For 9 crystals of space group Imma, the band gaps below were calculated with rSCAN in VASP. Structure relaxation was done separately, with PBEsol. The mean atomic mass is not a calculated result but follows from the formula.

\begin{tabular}{lrr}
\hline
crystal & mean atomic mass (u) & band gap (eV) \\
\hline
SrPtRu & 127.9 & 0.00 \\
SrFePt & 112.8 & 0.00 \\
TiTaC & 80.3 & 0.00 \\
SrSnO3 & 50.9 & 2.51 \\
MgTiPtO4 & 47.3 & 0.20 \\
SrZrO3 & 45.4 & 4.14 \\
Ca3GeO & 41.8 & 0.34 \\
Ca3SiO & 32.9 & 0.25 \\
SiO2 & 20.0 & 6.10 \\
\hline
\end{tabular}

- Averaged over the 6 crystals that contain oxygen, the band gap is 2.26 eV. The remaining crystals average 0.00 eV.
- As a rule, a larger band gap goes with a lower mean atomic mass in this table.
- SrSnO3 runs against this: its band gap is larger than that of Ca3SiO (2.51 eV against 0.25 eV), but its mean atomic mass is higher (50.9 u against 32.9 u).